## Values of density, formation energy and mean nearest-neighbour distance for crystals that contain titanium

Listed below are 10 crystals that contain titanium with their density, formation energy and mean nearest-neighbour distance. All values were computed with PBE using VASP.

\begin{tabular}{lrrrr}
\hline
crystal & structure & density (g/cm³) & formation energy (eV/atom) & mean nearest-neighbour distance (Å) \\
\hline
ZrHfTiS6 & P3m1 & 5.11 & -1.1343 & 2.5183 \\
Ti2NbB6 & R-3m & 5.28 & -0.9527 & 1.9745 \\
Ti3GeAs4O2 & P1 & 3.88 & -0.9183 & 2.0979 \\
Ti3Nb3Al2C4 & P-3m1 & 5.51 & -0.7232 & 2.2709 \\
HfTi3Si2Ge2 & Fmmm & 6.69 & -0.4553 & 2.6634 \\
TiMoC & R3m & 6.74 & -0.4443 & 2.1070 \\
TiNiMo2Si4 & Pm & 6.19 & -0.3761 & 2.4267 \\
TiMo5 & P4/mmm & 9.23 & -0.0908 & 2.7257 \\
TiNb3Ru8 & P-4m2 & 10.10 & -0.0640 & 2.6876 \\
Ti2V3Mo3 & Pmm2 & 7.37 & -0.0555 & 2.6172 \\
\hline
\end{tabular}

Crystals with a higher density tend to have a larger mean nearest-neighbour distance. The trend does not hold for TiMoC relative to ZrHfTiS6: density 6.74 g/cm³ against 5.11 g/cm³, mean nearest-neighbour distance 2.1070 Å against 2.5183 Å. The crystal with the higher density thus has the smaller mean nearest-neighbour distance. Extremes of mean nearest-neighbour distance: maximum 2.7257 Å (TiMo5), minimum 1.9745 Å (Ti2NbB6). HfTi3Si2Ge2 (density 6.69 g/cm³) and TiMoC (density 6.74 g/cm³) are nearly equal in density but not in mean nearest-neighbour distance, which is 2.6634 Å for HfTi3Si2Ge2 and 2.1070 Å for TiMoC. Volumes calculated with PBE are usually slightly larger than measured ones. The densities are correspondingly slightly too low.